### Computed density of states near the Fermi level and work function of films with (100) faces

This table holds density of states near the Fermi level and work function of 10 films with (100) faces. None of it is measured. I calculated everything with r2SCAN in VASP. All structures had been relaxed with PBE first.

```
crystal	crystal structure	film	DOS within 0.2 eV of the Fermi level (states/eV per atom)	work function (eV)
HgPtPb4(100)	I422	15.1 Å	0.51	3.845
V3B2(100)	P4/mbm	11.5 Å	0.56	4.086
SrCu2Sb2(100)	P4/nmm	6.9 Å	0.40	4.200
LaIrGe3(100)	I4mm	4.5 Å	0.62	4.316
AlSb(100)	I-4m2	8.2 Å	0.42	4.462
Cu3Sn(100)	Pmmn	6.5 Å	0.37	4.621
NbPd3(100)	I4/mmm	7.9 Å	0.88	4.670
CoPdSi2(100)	P2_1	4.6 Å	0.52	4.750
GaIn2Te3(100)	Immm	4.3 Å	0.51	4.793
OsB2(100)	Pmmn	8.7 Å	0.23	5.048
```

Of all entries, OsB2(100) has the largest work function (5.048 eV) and HgPtPb4(100) the smallest (3.845 eV). The density of states near the Fermi level does not track the work function here, as far as I can see.